The following table gathers 16 crystals of the CsCl type, together with their volume per atom and maximum atomic spin moment as calculated at the PBE level in the unnamed plane-wave code.

| crystal | volume per atom (Å³) | max. spin moment of an atom (μB) |
|---|---|---|
| MnPd | 15.232 | 4.0 |
| MnHg | 18.365 | 3.9 |
| FePd | 14.200 | 3.1 |
| FePt | 14.305 | 3.1 |
| FeCo | 11.517 | 2.8 |
| FeNi | 11.620 | 2.8 |
| MnCo | 11.612 | 2.8 |
| FeRu | 12.930 | 2.5 |
| CoPd | 13.541 | 2.0 |
| CoMo | 13.537 | 1.6 |
| CoCu | 11.431 | 1.5 |
| TaCo | 14.607 | 1.5 |
| TmAu | 23.522 | 1.3 |
| TmCd | 27.057 | 1.3 |
| TmHg | 26.359 | 1.3 |
| NiPd | 13.316 | 0.8 |

A plot of the volume per atom against the maximum atomic spin moment would show the points scattered without a clear trend.

The densities from PBE are usually slightly too low, since the volumes it gives are slightly larger than measured.